## Density and volume per atom of crystals of three elements: calculated values

Below are the density and volume per atom of 12 crystals of three elements, all calculated with PBE using VASP 6.6.1.

| crystal | structure | density (g/cm³) | volume per atom (Å³) |
|---|---|---|---|
| RbSnBr3 | cubic perovskite | 3.65 | 40.36 |
| NaHgSb | P6_3/mmc | 6.28 | 30.43 |
| CaCd2Sb2 | P-3m1 | 5.72 | 29.53 |
| Mg3In3Ge2 | Pm | 5.08 | 22.98 |
| NaBS2 | Pmc2_1 | 1.83 | 22.20 |
| K6SO5 | P31m | 2.30 | 20.90 |
| NbMoSi4 | Cmmm | 5.88 | 14.19 |
| Co3NiSi8 | Pmmm | 4.94 | 12.89 |
| Sc2Sn2O7 | Fd-3m | 5.47 | 12.13 |
| Ca2SiO4 | I4/mmm | 3.74 | 10.92 |
| AlH2F | P4/mmm | 1.87 | 10.63 |
| Cr2W3N5 | P-6m2 | 12.57 | 9.59 |

Across the table, the volume per atom and the density vary without a clear pattern between them. I compute the density as mean atomic mass over volume per atom. For masses in u and volumes in Å³, the factor 1.6605 converts the result to g/cm³. I split the table into the 3 crystals that contain silicon and the others. The mean volume per atom is 12.67 Å³ in the first group and 22.08 Å³ in the second.